The table below collects the density, mean nearest-neighbour distance and formation energy of 9 crystals that contain silicon, all of which were calculated at the r2SCAN level with VASP.

| crystal | density (g/cm³) | mean nearest-neighbour distance (Å) | formation energy (eV/atom) |
|---|---|---|---|
| Si2GeSb4 (P2_1/m) | 4.48 | 2.64 | 0.3824 |
| LuTiSi2O7 (C2/c) | 4.99 | 1.72 | -3.2724 |
| NbMoSi4 (Cmme) | 5.96 | 2.63 | -0.4316 |
| TiWSi2O8 (Pmm2) | 6.17 | 1.79 | -2.6655 |
| NiPdIrRuSi8 (P2/m) | 6.41 | 2.39 | -0.3478 |
| CdCu4HgSi2O8 (Pm) | 6.52 | 1.80 | -1.4469 |
| Ni4SiGe3 (Pmn2_1) | 7.71 | 2.31 | -0.3189 |
| HfTiW2Si4 (Pmm2) | 9.44 | 2.58 | -0.2015 |
| ZnPtSi (half-Heusler) | 9.77 | 2.52 | -0.4606 |

At one end of the range of formation energies stands Si2GeSb4 with 0.3824 eV/atom, at the other LuTiSi2O7 with -3.2724 eV/atom. The data suggest that the formation energy is generally higher in crystals whose mean nearest-neighbour distance is larger. One pair that goes against it is NbMoSi4 and Ni4SiGe3. Although NbMoSi4 has the larger mean nearest-neighbour distance, 2.63 Å compared with 2.31 Å, its formation energy of -0.4316 eV/atom is lower than the -0.3189 eV/atom of Ni4SiGe3. Averaged over the 3 crystals that contain oxygen, the formation energy is -2.4616 eV/atom, while the other crystals average -0.2297 eV/atom.